**Summary of maximum shift of a host atom and outward shift of the neighbours in nitrogen vacancies**

MACE-MPA-0 calculations in MACE give the maximum shift of a host atom and outward shift of the neighbours shown below for 17 nitrogen vacancies.

| crystal | crystal structure | defect | max. shift of a host atom (Å) | mean outward shift of neighbours (Å) |
|---|---|---|---|---|
| Ga6AsN5 | P3m1 | N vacancy (site 2 of 5), cell of 35 atoms | 0.917 | −0.22 |
| TiSiN2O | P2_1 | N vacancy (next to 1 Si and 2 Ti), cell of 29 atoms | 0.307 | −0.13 |
| Ga3InN4 | Pm | N vacancy (site 4 of 4), cell of 31 atoms | 0.255 | −0.13 |
| Ga5InN6 | P3m1 | N vacancy (site 5 of 6), cell of 35 atoms | 0.257 | −0.12 |
| Si3Ge3N8 | R3 | N vacancy (next to 3 Ge), cell of 27 atoms | 0.115 | −0.11 |
| ZrMoN2 | P-6m2 | N vacancy (next to 3 Mo and 2 Zr), cell of 31 atoms | 0.527 | −0.10 |
| AlGaAsN | R3m | N vacancy, cell of 27 atoms | 1.156 | −0.10 |
| TaWMoN3 | Pmn2_1 | N vacancy (next to 2 Mo, 3 Ta and 1 W), cell of 23 atoms | 0.099 | −0.04 |
| In4SbPN2 | Cm | N vacancy (site 1 of 2), cell of 31 atoms | 1.184 | −0.04 |
| NbN | I4_1md | N vacancy, cell of 35 atoms | 0.033 | 0.01 |
| HfN | I4/mmm | N vacancy, +0.75% biaxial strain in the (001) plane, cell of 31 atoms | 0.037 | 0.03 |
| Zr3HfN4 | C2/m | N vacancy (next to 1 Hf and 5 Zr), cell of 31 atoms | 0.071 | 0.04 |
| YScAlGaN4 | Pm | N vacancy (next to 2 Ga, 1 Sc and 1 Y), cell of 31 atoms | 0.216 | 0.04 |
| Si3Ge2SnN8 | Pm | N vacancy (site 6 of 8), cell of 27 atoms | 0.483 | 0.06 |
| AlB2N3 | Cm | N vacancy (next to 2 B), cell of 29 atoms | 0.799 | 0.13 |
| Sc4InN5 | R-3m | N vacancy (site 1 of 3), cell of 29 atoms | 0.141 | 0.13 |
| AlGaB2N4 | P3m1 | N vacancy (next to 4 B), cell of 31 atoms | 0.534 | 0.51 |

The largest maximum shift of a host atom belongs to the N vacancy in In4SbPN2 (1.184 Å), the smallest to the N vacancy in NbN (0.033 Å). In this set, the maximum shift of a host atom does not follow the outward shift of the neighbours in any clear way. Averaged over the 4 crystals that contain aluminium, the maximum shift of a host atom is 0.676 Å. For the rest it is 0.340 Å.